The formation energy and minimum optical phonon frequency of crystals of two elements from calculations

Below, the table shows the formation energy and minimum optical phonon frequency of 15 crystals of two elements, as we calculate them with PBE in SIESTA 5.4.2. The mean atomic mass does not come from the calculations. It follows directly from the chemical formula.

| crystal | structure | formation energy (eV/atom) | min. optical phonon at Γ (cm⁻¹) | mean atomic mass (u) |
|---|---|---|---|---|
| ScAl3 | Cu3Au type | -0.46 | 228.6 | 31.48 |
| Nb3Si | Cu3Au type | -0.24 | 194.0 | 76.70 |
| TiSi2 | Fddd | -0.57 | 180.0 | 34.68 |
| RuO2 | rutile | -1.07 | 169.1 | 44.36 |
| Ca3P4 | Fdd2 | -1.03 | 99.3 | 34.88 |
| Al3Rh | P4/mmm | -0.49 | 96.2 | 45.96 |
| Ta2Nb | P-3m1 | 0.00 | 95.4 | 151.60 |
| AuPt | P4/mmm | 0.03 | 94.5 | 196.03 |
| RuSb2 | Pnnm | -0.15 | 84.2 | 114.86 |
| Cu2Ir | CdI2 type | 0.07 | 82.3 | 106.44 |
| Ag2O | Pn-3m | -0.08 | 50.3 | 77.25 |
| SiGe3 | P6_3mc | 0.03 | 38.5 | 61.49 |
| Cd7Pb | P4/mmm | 0.02 | 37.4 | 124.26 |
| In3Ge2 | C2/m | 0.14 | 28.9 | 97.94 |
| Cu5Ir | R-3m | 0.45 | -106.3 | 84.99 |

The highest minimum optical phonon frequency we find is that of ScAl3, 228.6 cm⁻¹, and the lowest minimum optical phonon frequency is that of Cu5Ir, -106.3 cm⁻¹. As a rule, the table shows a lower formation energy for crystals whose minimum optical phonon frequency is higher. ScAl3 does not follow this trend. Its minimum optical phonon frequency is higher than that of RuO2 (228.6 cm⁻¹ against 169.1 cm⁻¹), but its formation energy is higher (-0.46 eV/atom against -1.07 eV/atom).

When the table gives a negative phonon frequency, we read it as an imaginary frequency. It indicates that the crystal is not stable in the structure we use here.